Calculated minimum direct gaps for crystals that contain silicon

We calculated minimum direct gaps for 11 crystals that contain silicon with PBE+rVV10L, using VASP 6.6.1, and put the results in the table below. Before any of this, the crystal structures were relaxed using PBEsol. The mean atomic mass is fixed by the formula alone and isn't an output of the calculations.

```
crystal    structure  mean atomic mass (u)  minimum direct gap (eV)
ZrSiO4        Pmc2_1                  30.6                    3.051
Si2Ge           C2/m                  42.9                    1.010
SiC3             R3m                  16.0                    2.999
Si3Ge3N8          R3                  29.6                    3.140
Sc3Si6N11       P4bm                  22.9                    2.547
TiSiN2O           Cc                  24.0                    2.508
SiGe3             Cm                  61.5                    0.452
Si4Ge5Sn          Cm                  59.4                    0.550
Zr3Si3N8          R3                  33.6                    2.473
SiC           P6_3mc                  20.0                    3.304
SiO2        fluorite                  20.0                    1.988
```

Of all the crystals listed, SiC comes out with the largest minimum direct gap, 3.304 eV, while SiGe3 has the smallest, 0.452 eV. Crystals with a higher mean atomic mass mostly have a smaller minimum direct gap.

One exception is ZrSiO4 against SiO2: ZrSiO4 has the higher mean atomic mass (30.6 u versus 20.0 u), but its minimum direct gap is larger, 3.051 eV versus 1.988 eV. The 4 crystals that contain germanium have a mean minimum direct gap of 1.288 eV, the rest 2.696 eV.